The table lists volume per atom and minimum direct gap for 7 crystals that contain bromine. All values were calculated with r2SCAN in the unnamed code.

<table>
<tr><th>crystal</th><th>structure</th><th>volume per atom (Å³)</th><th>minimum direct gap (eV)</th></tr>
<tr><td>CsLiBr2</td><td>P4/nmm</td><td>33.4</td><td>5.2</td></tr>
<tr><td>AgBr</td><td>rock salt</td><td>24.2</td><td>3.2</td></tr>
<tr><td>RbSrBr3</td><td>cubic perovskite</td><td>42.0</td><td>4.8</td></tr>
<tr><td>ZnBr2</td><td>fluorite</td><td>25.0</td><td>1.4</td></tr>
<tr><td>Cs2AgBiBr6</td><td>Fm-3m</td><td>36.5</td><td>2.7</td></tr>
<tr><td>KBr</td><td>rock salt</td><td>36.1</td><td>5.1</td></tr>
<tr><td>CsBr</td><td>zinc blende</td><td>68.0</td><td>4.8</td></tr>
</table>

Volume per atom and minimum direct gap show no clear relation in this table. In volume per atom, Cs2AgBiBr6 and KBr are close, at 36.5 Å³ and 36.1 Å³. In minimum direct gap they are far apart, at 2.7 eV and 5.1 eV.